# Crystals of space group P4/mbm: volume per atom and density

The numbers in this table are calculated, not measured: volume per atom and density for 11 crystals of space group P4/mbm, from PBE runs in VASP 6.6.1. Mean atomic mass is worked out from the formula, not computed in the runs. With PBE, volumes tend to be a little larger than measured, so densities end up a little too low.

```
crystal   mean atomic mass (u)  volume per atom (Å³)  density (g/cm³)
Ta2H3                     73.0                  9.42             12.9
Al2C3                     18.0                 10.83              2.8
B3P2                      18.9                 11.44              2.7
YNbN3                     44.8                 12.49              6.0
LiP2                      23.0                 17.20              2.2
B2Bi                      76.9                 17.79              7.2
Sn2As3                    92.4                 23.41              6.6
Ge2Sb2Se                  93.6                 23.81              6.5
Na3Cl2                    28.0                 26.07              1.8
La2O                      97.9                 27.62              5.9
In                       114.8                 30.91              6.2
```

The volume per atom of In is largest in the table at 30.91 Å³, while that of Ta2H3 is smallest at 9.42 Å³. Volume per atom and mean atomic mass tend to go up together here: where the volume per atom is larger, the mean atomic mass is mostly higher as well.

Compare LiP2 with Ta2H3: volume per atom is 17.20 Å³ and 9.42 Å³, mean atomic mass is 23.0 u and 73.0 u. So LiP2 has the larger volume per atom but the lower mean atomic mass. Likewise for Na3Cl2 and B2Bi: with 26.07 Å³ against 17.79 Å³, Na3Cl2 has the larger volume per atom, yet Na3Cl2 is the one whose mean atomic mass is lower (28.0 u vs. 76.9 u).